# A look at defect formation energy, outward shift of the neighbours and maximum shift of a host atom in point defects in crystals that contain rhodium

Here are 10 point defects in crystals that contain rhodium, each with its defect formation energy, outward shift of the neighbours and maximum shift of a host atom. The numbers come from calculations with PET-MAD-S 1.6, run in UPET.

```
crystal    crystal structure                                                       defect  defect formation energy (eV)  mean outward shift of neighbours (Å)  max. shift of a host atom (Å)
Rh                       fcc                                 Rh vacancy, cell of 26 atoms                         2.187                                 -0.04                          0.038
Rh3Mo               P6_3/mmc                                 Rh vacancy, cell of 23 atoms                         2.076                                 -0.03                          0.064
RhIr3                 I4/mmm                                 Rh vacancy, cell of 31 atoms                         1.843                                 -0.02                          0.025
Al3CoRhRu               Amm2   Al vacancy (next to 2 Co, 4 Rh and 2 Ru), cell of 23 atoms                         3.939                                 -0.01                          0.047
BaRh2As2              I4/mmm                                 As vacancy, cell of 24 atoms                         2.531                                 -0.01                          0.066
Al6Cu5Rh                Pmmm  Rh-on-Cu antisite (next to 8 Al and 6 Cu), cell of 24 atoms                        -2.211                                  0.00                          0.046
ThAlRh                 P-62m                                 Th vacancy, cell of 26 atoms                         3.784                                  0.01                          0.228
RhTe2                   Pa-3                                 Te vacancy, cell of 23 atoms                         1.383                                  0.02                          0.284
Al2RhIr               P4/mmm                          Al-on-Rh antisite, cell of 32 atoms                         2.531                                  0.07                          0.073
Rh2P            antifluorite                           Rh-on-P antisite, cell of 24 atoms                         2.567                                  0.10                          0.095
```

There is a clear tendency here. The maximum shift of a host atom is usually larger when the outward shift of the neighbours is larger. The Rh-on-Cu antisite in Al6Cu5Rh and the Rh vacancy in Rh3Mo break the pattern. The outward shift of the neighbours of the Rh-on-Cu antisite in Al6Cu5Rh, 0.00 Å, is larger than the -0.03 Å of the Rh vacancy in Rh3Mo. Even so, its maximum shift of a host atom is smaller: 0.046 Å against 0.064 Å. The maximum shift of a host atom spans a range from 0.025 Å for the Rh vacancy in RhIr3 to 0.284 Å for the Te vacancy in RhTe2. No defect here is charged. Atoms added or removed are exchanged with the pure elements.